Calculated minimum direct gap, surface energy and ionisation energy of films that contain oxygen

The 6 films that contain oxygen in the table below are compared by their minimum direct gap, surface energy and ionisation energy, which were computed with GPAW at the PBEsol level.

\begin{tabular}{lrrrrr}
\hline
crystal & crystal structure & film & minimum direct gap (eV) & surface energy (J/m²) & ionisation energy (eV) \\
\hline
Sr2InPO6(110) & Fm-3m & 5.4 Å & 1.99 & 0.90 & 4.717 \\
Nb2O5(100) & C2/m & 19.3 Å & 1.89 & 0.77 & 5.835 \\
Mg2CdO3(100) & C2/m & 19.8 Å & 2.06 & 0.70 & 4.768 \\
TiO2(001) & C2/m & 18.8 Å & 2.79 & 0.56 & 6.957 \\
Ti3Zn2O8(0001) & R-3m & 4.7 Å & 2.61 & 0.38 & 6.521 \\
CsReO4(001) & I4\_1/amd & 11.0 Å & 4.31 & 0.12 & 7.446 \\
\hline
\end{tabular}

In most cases, the crystals with a higher surface energy are the ones whose ionisation energy is lower, so the two properties tend to change in opposite directions. An example that breaks the trend is Nb2O5(100), whose surface energy of 0.77 J/m² is higher than the 0.70 J/m² of Mg2CdO3(100), but whose ionisation energy of 5.835 eV is higher than the 4.768 eV of Mg2CdO3(100). The surface energy ranges from 0.12 J/m² for CsReO4(001), which has the lowest surface energy, up to 0.90 J/m² for Sr2InPO6(110), which has the highest surface energy.